The table below lists the elastic constant C44 and longitudinal speed of sound of 15 crystals of four elements, all calculated with SevenNet-0 in SevenNet 0.13.0.

| crystal | C44 (GPa) | longitudinal speed of sound (km/s) |
|---|---|---|
| Ca2Eu2As2O (I4/mmm) | 14 | 3.897 |
| NaCoCuS2 (P3m1) | 19 | 4.129 |
| Cs2Ga2SO3 (R-3m) | 14 | 4.406 |
| Cs2CaV4O12 (P4/mmm) | 10 | 4.409 |
| Ba3Y2O5F2 (I4/mmm) | 29 | 5.082 |
| TiAl8CoCu2 (P422) | 13 | 5.280 |
| CaMoSnO6 (P312) | 32 | 5.364 |
| TaNbV2O10 (P4) | 33 | 5.644 |
| SrCaCr2O4 (I4/mmm) | 26 | 5.963 |
| CdSiCS (P3m1) | 37 | 6.308 |
| La2Ti3MnO10 (I-4m2) | 52 | 6.366 |
| V2CrWN4 (P-3m1) | 38 | 6.509 |
| HfNb2CN2 (P3m1) | 131 | 6.718 |
| Zn2AlGa3O8 (R-3m) | 60 | 6.857 |
| Ca2NbSnO6 (P4/mmm) | 38 | 6.885 |

Crystals with a higher elastic constant C44 mostly had a higher longitudinal speed of sound as well. One case ran the other way: NaCoCuS2, with the higher elastic constant C44 (19 GPa against 13 GPa for TiAl8CoCu2), had a longitudinal speed of sound of 4.129 km/s, lower than the 5.280 km/s of TiAl8CoCu2. Mean longitudinal speed of sound: 6.416 km/s for the 3 crystals that contain niobium, 5.381 km/s for the others.